This table gives calculated values of the maximum atomic spin moment and maximum gap near the Fermi level for 13 antimony-doped crystals. The calculations used r2SCAN and were carried out in VASP.

```
crystal    crystal structure                             defect  max. spin moment of an atom (μB)  max. gap near the Fermi level (eV)
BeAg2SiS4                I-4         Sb-doped, cell of 40 atoms                             0.134                                 1.2
Si3Ge3N8                  C2         Sb-doped, cell of 28 atoms                             0.191                                 1.4
Cu2AgPS4              Pmn2_1         Sb-doped, cell of 32 atoms                             0.192                                 0.7
ScAgS2                   R3m         Sb-doped, cell of 28 atoms                             0.198                                 0.9
TiZnO3                   R-3         Sb-doped, cell of 40 atoms                             0.209                                 3.3
Zr2HfTiO8               C222         Sb-doped, cell of 36 atoms                             0.223                                 3.0
NaTi2BiO6                 R3         Sb-doped, cell of 40 atoms                             0.226                                 2.8
MgCdSe2                 P3m1         Sb-doped, cell of 36 atoms                             0.238                                 1.2
Sn2O3                      –  Sb-doped, sheet, cell of 30 atoms                             0.245                                 1.2
Mg2SiO4               spinel         Sb-doped, cell of 56 atoms                             0.251                                 1.6
Mg6Se5S                 C2/m         Sb-doped, cell of 48 atoms                             0.264                                 1.2
SrSiO3                  C2/c         Sb-doped, cell of 30 atoms                             0.268                                 1.7
MnS                     R-3m         Sb-doped, cell of 28 atoms                             4.355                                 1.0
```

- Of all the entries, Sb-doped TiZnO3 shows the largest maximum gap near the Fermi level (3.3 eV), while Sb-doped Cu2AgPS4 shows the smallest maximum gap near the Fermi level (0.7 eV).
- The maximum atomic spin moment does not follow the maximum gap near the Fermi level in any recognizable way across the crystals listed.
- A comparison of averages gives a mean maximum gap near the Fermi level of 3.0 eV for the 3 crystals that contain titanium, against 1.2 eV for all other entries.